This table gathers calculated shortest interatomic distance, density and width of the top valence band for 10 crystals that contain tin. The calculations were done in the unnamed code with PBEsol.

```
crystal,shortest distance (Å),density (g/cm³),top valence band width (eV)
Cd2SnO4 (Pbam),2.06,7.65,0.5
SnO2 (rutile),2.07,6.85,1.2
ZnSnO3 (R3c),1.99,6.84,0.3
Zn2SnO4 (spinel),1.98,6.46,0.3
SnS (GeS type),2.61,5.65,2.2
ZnSnP2 (chalcopyrite),2.36,4.58,1.5
CsSnI3 (cubic perovskite),3.06,4.56,2.4
K2Sn2O3 (R-3m),2.04,4.09,1.8
CaSnS3 (R-3),2.55,3.60,0.2
CaSnF6 (R-3),1.98,3.12,0.1
```

The highest density belongs to Cd2SnO4 (7.65 g/cm³). The lowest density belongs to CaSnF6 (3.12 g/cm³). We see no clear link between the density and the width of the top valence band among these crystals. Averaged over the 5 crystals that contain oxygen, the density is 6.38 g/cm³. For the rest it is 4.30 g/cm³.